# Calculated band gaps for crystals of four elements

I ran WC calculations in GPAW 26.7.0 for 14 crystals of four elements, and the table collects the resulting band gaps. The atomic positions and cell shapes were taken from a prior r2SCAN relaxation. Keep in mind that the average atomic mass is simply worked out from the formula and involves no calculation of the crystal.

| crystal | structure | mean atomic mass (u) | band gap (eV) |
|---|---|---|---|
| Li2TaNbO6 | C2 | 38.4 | 3.7 |
| Ba2TiSnO6 | Fm-3m | 53.7 | 2.9 |
| NaTi2BiO6 | R3 | 42.4 | 2.7 |
| ZrSnPb2O6 | P4/mmm | 72.0 | 2.3 |
| InAgW2O8 | P2/c | 59.9 | 1.9 |
| ZrHfN2O | Cm | 62.7 | 1.7 |
| AlInAsP | Pmn2_1 | 61.9 | 1.1 |
| Al3Ga3Sb2As4 | Cm | 69.4 | 0.6 |
| Ba2Li2CS | P-6m2 | 55.4 | 0.4 |
| Ca2SnPbO6 | Fm-3m | 50.2 | 0.2 |
| ZrHfSiGe | Pm | 92.6 | 0.0 |
| Ga3In5Sb5P3 | Pm | 92.8 | 0.0 |
| TiAlWC | P-6m2 | 67.7 | 0.0 |
| Ca3Hf3Si2C2 | P-4m2 | 73.6 | 0.0 |

The mean atomic mass and the band gap broadly run in opposite directions here. A higher mean atomic mass usually means a smaller band gap, though not in every case. The trend does not hold everywhere. ZrSnPb2O6 has a higher mean atomic mass than Ca2SnPbO6 (72.0 u vs. 50.2 u), and still its band gap (2.3 eV) is larger than that of Ca2SnPbO6 (0.2 eV).